The table below lists the minimum direct gaps of 11 crystals of two elements, which I calculated with PBE0 in VASP. The crystal structures were relaxed beforehand, with PBEsol. The mean atomic mass comes straight from the formula. It is not an output of the calculations.

```
crystal	structure	minimum direct gap (eV)	mean atomic mass (u)
GeO2	rutile	4.27	34.88
GeO2	P3_221	6.16	34.88
Sr2Si	antifluorite	1.34	67.78
FeS2	Pnnm	3.42	39.99
HfO2	Pbcn	7.21	70.16
TlCl	rock salt	3.65	119.91
SnO2	I4_1/amd	4.44	50.24
ZrO2	P4_2/nmc	6.58	41.07
SnC	P3m1	2.43	65.36
Ge3C5	P-43m	3.13	34.74
CdS	NiAs type	2.46	72.23
```

In this table, knowing the minimum direct gap of a crystal tells you little about its mean atomic mass. The two are not clearly linked. Start with the extremes. HfO2 has the largest minimum direct gap in the table, at 7.21 eV. Sr2Si has the smallest, at 1.34 eV.